**Films that contain oxygen: electron affinity and band gap**

The table lists the electron affinity and band gap of 8 films that contain oxygen, calculated with HSE06@PBE in GPAW 26.7.0. Before these calculations, each structure was relaxed with PBE.

| crystal | crystal structure | film | electron affinity (eV) | band gap (eV) |
|---|---|---|---|---|
| SnO2(0001) | P3_221 | 8.5 Å | 5.6 | 3.3 |
| PbSb2O6(11-20) | P-31m | 8.1 Å | 4.7 | 3.5 |
| MgZnO2(11-20) | R3m | 4.9 Å | 3.2 | 3.7 |
| ZrHfO4(100) | P2_1 | 15.3 Å | 3.1 | 5.4 |
| HfO2(010) | Pca2_1 | 15.1 Å | 2.9 | 5.3 |
| HfSiO4(001) | P2_1/c | 7.5 Å | 2.1 | 4.9 |
| Y2O3(0001) | P-3m1 | 5.9 Å | 2.1 | 5.5 |
| ZrO2(100) | P4_2/nmc | 10.9 Å | 1.7 | 5.5 |

As a rule, the band gap is smaller where the electron affinity is larger. ZrHfO4(100) is an exception: its electron affinity is larger than that of HfSiO4(001) (3.1 eV against 2.1 eV), yet its band gap is larger (5.4 eV against 4.9 eV).